## Computed formation energy, volume per atom and density for crystals of four elements

Using PBEsol as implemented in VASP 6.6.1, we computed the formation energy, volume per atom and density of 9 crystals of four elements. The table below summarizes these values.

| crystal | structure | formation energy (eV/atom) | volume per atom (Å³) | density (g/cm³) |
|---|---|---|---|---|
| Na2TaNbO6 | C2 | −2.6098 | 13.52 | 5.1 |
| CsGaMo2O6 | P4/mmm | −1.7257 | 13.42 | 6.1 |
| ZnCdC2O6 | R-3 | −1.4620 | 10.36 | 4.8 |
| Na2LiCo3O6 | C2/m | −1.4430 | 8.89 | 5.1 |
| Zr2Mo2C3N | R-3m | −0.5302 | 11.28 | 7.8 |
| In2CuAgS4 | I-4 | −0.4679 | 22.24 | 4.9 |
| In4TeSeS2 | Fmm2 | −0.3611 | 26.77 | 5.7 |
| Cu2SiSnP4 | I-4 | −0.0764 | 19.06 | 4.3 |
| Be2GeSnBi4 | I-4 | 0.2403 | 28.92 | 7.5 |

- The volume per atom and the formation energy largely move together, so a larger volume per atom mostly comes with a higher formation energy.
- The trend does not hold for Na2TaNbO6 and Na2LiCo3O6. Although the volume per atom of Na2TaNbO6, 13.52 Å³, is larger than that of Na2LiCo3O6, 8.89 Å³, its formation energy is lower, at −2.6098 eV/atom against −1.4430 eV/atom.
- The 4 crystals that contain oxygen have a mean volume per atom of 11.55 Å³, while the others average 21.65 Å³.